### Calculated surface energy, work function and density of states near the Fermi level of films that contain silicon

The table lists the surface energy, work function and density of states near the Fermi level of 14 films that contain silicon, calculated with r2SCAN in GPAW.

```
crystal          crystal structure    film  surface energy (J/m²)  work function (eV)  DOS within 0.2 eV of the Fermi level (states/eV per atom)
W2MoSi6(100)                  C2/m   7.8 Å                  2.529                4.57                                                        0.5
Ti2Ni2SiGe(010)             P2_1/m   5.5 Å                  2.528                4.60                                                        1.0
W2MoSi4Ge2(010)               C2/m   9.1 Å                  2.160                4.39                                                        0.4
Mo2Si3Ge(010)                 Amm2   9.1 Å                  2.121                4.16                                                        0.4
PtIrSiGe(100)               Pmn2_1  10.8 Å                  1.808                4.90                                                        0.3
NiPdSi2(010)                Pmn2_1  16.1 Å                  1.774                4.88                                                        0.4
HfTiSiGe(010)               P2_1/m   5.5 Å                  1.698                3.97                                                        0.3
HfTiSi3Ge(100)                  C2   8.6 Å                  1.641                4.13                                                        0.4
Pd2SiGe(010)                Pmc2_1  18.5 Å                  1.616                4.35                                                        0.4
TiNbSi3Ge(100)                  C2   4.2 Å                  1.538                4.44                                                        0.5
TiIrSi2(010)                Pmc2_1   4.6 Å                  1.508                4.88                                                        0.6
PdPtSi2(010)                P2_1/m   5.3 Å                  1.495                4.76                                                        0.4
TiSi(010)                     Cmmm   8.3 Å                  1.182                3.54                                                        0.8
Pt2SiGe(100)                  Pmma   4.9 Å                  0.665                4.94                                                        0.1
```

In this table the surface energy and the density of states near the Fermi level show no clear relation.